A table of maximum zone-centre phonon frequency without LO shift, elastic constant C44 and minimum optical phonon frequency for crystals of space group I-4m2

We calculated the maximum zone-centre phonon frequency without LO shift, elastic constant C44 and minimum optical phonon frequency of 12 crystals of space group I-4m2 with Stillinger-Weber, using LAMMPS, and collect the results here.

```
crystal     max. phonon at Γ, no LO shift (cm⁻¹)  C44 (GPa)  min. optical phonon at Γ (cm⁻¹)
Zn3Se2S                                      437      39.63                               95
Zn3TeSe2                                     324      33.68                               86
Cd2HgSeS2                                    358      36.84                               77
Zn2CdTe2Se                                   302      30.94                               71
Zn4CdS5                                      464      25.31                               56
Zn5Te3Se2                                    310      33.50                               52
ZnHg2Te3                                     258      17.68                               44
ZnCd6S7                                      435      39.26                               44
Cd5Te4Se                                     237      25.29                               42
Hg5Se2S3                                     344      26.30                               39
Hg5TeSe2S2                                   339      23.23                               35
Hg5Te3Se2                                    204      19.25                               31
```

On the whole, a higher elastic constant C44 goes with a higher minimum optical phonon frequency, but not in every case. One exception is ZnCd6S7, with an elastic constant C44 of 39.26 GPa and a minimum optical phonon frequency of 44 cm⁻¹, compared with Zn2CdTe2Se, with an elastic constant C44 of 30.94 GPa and a minimum optical phonon frequency of 71 cm⁻¹. Its elastic constant C44 is higher, but its minimum optical phonon frequency is lower. A similar elastic constant C44 does not mean a similar minimum optical phonon frequency. For Zn3Se2S and ZnCd6S7 the elastic constant C44 is 39.63 GPa and 39.26 GPa, but the minimum optical phonon frequency is 95 cm⁻¹ and 44 cm⁻¹. Averaged over the 5 crystals that contain mercury, the elastic constant C44 is 24.66 GPa. For the rest of the table it is 32.52 GPa.